For 10 point defects in crystals that contain nitrogen, the gap between filled and empty levels and maximum atomic spin moment were calculated with PBEsol in Quantum ESPRESSO 7.5 and are given below.

| crystal | crystal structure | defect | gap between filled and empty levels (eV) | max. spin moment of an atom (μB) |
|---|---|---|---|---|
| Si2GeN4 | I-42d | Ge vacancy, cell of 27 atoms | 0.000 | 0.41 |
| ScAl3N4 | P3m1 | Cd-doped, cell of 32 atoms | 0.000 | 0.21 |
| AlN | wurtzite | Zn-doped, cell of 48 atoms | 0.000 | 0.22 |
| Al2GaInN4 | Pm | Hg-doped, cell of 32 atoms | 0.000 | 0.15 |
| Si5GeN8 | I-4 | Al-doped, cell of 28 atoms | 0.000 | 0.08 |
| SrMg2N2 | P4mm | Si-doped, cell of 40 atoms | 0.072 | 0.25 |
| Si3Ge3N8 | Cc | N-on-Si antisite (site 1 of 3), cell of 28 atoms | 0.201 | 0.21 |
| AlBN2 | Pmc2_1 | Si-doped, cell of 32 atoms | 0.456 | 0.07 |
| LiNO3 | R-3c | Co-doped, cell of 40 atoms | 0.561 | 1.97 |
| LiCSN | P6_3mc | 25% O | 0.566 | 0.15 |

For Co-doped LiNO3 and LiCSN with 25% O the gap between filled and empty levels nearly matches (0.561 eV, 0.566 eV), while the maximum atomic spin moment clearly does not (1.97 μB, 0.15 μB). There is no clear relation between gap between filled and empty levels and maximum atomic spin moment in this table.